Formation energy, volume per atom and density in crystals of 5 elements

Below are formation energy, volume per atom and density for 19 crystals of 5 elements. The values come from PET-MAD-S 1.6 calculations run in UPET 0.3.1.

\begin{tabular}{lrrr}
\hline
crystal & formation energy (eV/atom) & volume per atom (Å³) & density (g/cm³) \\
\hline
CsRb3Ag2Bi2F12 (P-4m2) & -2.473 & 19.95 & 5.21 \\
Cs2SnPbBrCl5 (I4mm) & -1.687 & 36.33 & 3.88 \\
Na4MgTe2BrCl (I4mm) & -1.380 & 26.33 & 3.41 \\
Cs2AgBiI4Br2 (I4/mmm) & -1.246 & 41.68 & 4.98 \\
Mg3Cd3TeSe2S3 (P31m) & -1.103 & 26.78 & 4.09 \\
MgCdSn2PbS5 (Amm2) & -0.753 & 23.22 & 5.30 \\
HfTaNb2MoC5 (Imm2) & -0.643 & 11.24 & 10.36 \\
Ga4In4TeSe6S (Amm2) & -0.569 & 26.48 & 5.38 \\
ZnCu2SiSe3S (P1) & -0.546 & 20.29 & 5.01 \\
Al5InSbAs3P2 (P1) & -0.520 & 23.95 & 3.80 \\
Ba4Mg2In2Si3Ge (Fmm2) & -0.489 & 30.75 & 4.43 \\
BaSr2CdSiGe4 (Cm) & -0.482 & 25.99 & 5.28 \\
AlGa7Sb2As5P (Pm) & -0.391 & 23.93 & 5.05 \\
Al2GaInBP5 (R3m) & -0.364 & 19.65 & 3.42 \\
AlIn5SbAs3P2 (Cm) & -0.362 & 27.40 & 5.10 \\
Al7Ga2InSb6As4 (Pm) & -0.347 & 27.21 & 4.50 \\
Al2In2Sb2AsP (Pm) & -0.310 & 28.00 & 4.69 \\
TaNbW2Si6Ge2 (Pc) & -0.269 & 14.29 & 9.25 \\
Al4Tl4Sb3AsP4 (P3m1) & -0.092 & 27.32 & 5.66 \\
\hline
\end{tabular}

Of all entries, Al4Tl4Sb3AsP4 shows the highest formation energy (-0.092 eV/atom) and CsRb3Ag2Bi2F12 the lowest (-2.473 eV/atom). No clear link between density and formation energy appears here. Of the crystals listed, 3 contain caesium. For them the formation energy averages -1.802 eV/atom. The remaining crystals average -0.539 eV/atom.